## Calculated Young's modulus and effective electron mass for crystals that contain yttrium

The table below lists 14 crystals that contain yttrium with their Young's modulus and effective electron mass. All values were calculated with PBE in the unnamed plane-wave code.

| crystal | structure | Young's modulus (GPa) | electron mass (mₑ) |
|---|---|---|---|
| YSc4InN6 | C2 | 304.73 | 0.3 |
| Y2Sc2InN5 | C2/m | 268.88 | 0.4 |
| Y2Sc3In3N8 | Pmm2 | 259.36 | 0.3 |
| YScAlN3 | C2/c | 253.25 | 0.3 |
| NaYZr2O6 | Fm-3m | 201.72 | 0.5 |
| YNbO4 | P2_1 | 178.08 | 2.0 |
| YGaO3 | R3c | 163.07 | 0.4 |
| YAlGa2N4 | Pm | 162.65 | 0.2 |
| Y3GaO6 | R3 | 152.36 | 0.5 |
| Y2Al3In3N8 | Cmm2 | 123.24 | 0.2 |
| Y2ScAlN4 | P-42m | 103.31 | 0.3 |
| YGaN2 | P-4m2 | 96.96 | 0.2 |
| Ca2YInTe5 | P2_1 | 34.48 | 0.3 |
| Cs2LaYZn2Te6 | C2/m | 19.75 | 0.4 |

The effective electron mass does not follow the Young's modulus in any clear way in this set. The highest Young's modulus in the table belongs to YSc4InN6, with 304.73 GPa, and the lowest to Cs2LaYZn2Te6, with 19.75 GPa. Among the entries, 5 crystals contain scandium. Their Young's modulus averages 237.91 GPa, and that of the other crystals 125.81 GPa.